Crystals of the CsCl type: minimum direct gaps

Calculations with LDA in PySCF 2.15.1 gave the minimum direct gaps of 6 crystals of the CsCl type. The table below shows the results. The calculations used structures relaxed beforehand with r2SCAN. The mean atomic mass is not a calculated result. It follows from the chemical formula.

```json
[
  {"crystal": "TlI", "mean atomic mass (u)": 166, "minimum direct gap (eV)": 1.82},
  {"crystal": "CsAu", "mean atomic mass (u)": 165, "minimum direct gap (eV)": 1.53},
  {"crystal": "CsI", "mean atomic mass (u)": 130, "minimum direct gap (eV)": 3.50},
  {"crystal": "CsBr", "mean atomic mass (u)": 106, "minimum direct gap (eV)": 4.05},
  {"crystal": "MgO", "mean atomic mass (u)": 20, "minimum direct gap (eV)": 3.50},
  {"crystal": "LiF", "mean atomic mass (u)": 13, "minimum direct gap (eV)": 8.60}
]
```

The minimum direct gap ranges from 1.53 eV for CsAu to 8.60 eV for LiF. The mean atomic mass and the minimum direct gap tend to move in opposite directions. A higher mean atomic mass usually goes with a smaller minimum direct gap. The tendency does not hold for TlI and CsAu. The mean atomic mass of TlI is higher: 166 u against 165 u. But its minimum direct gap is larger: 1.82 eV against 1.53 eV.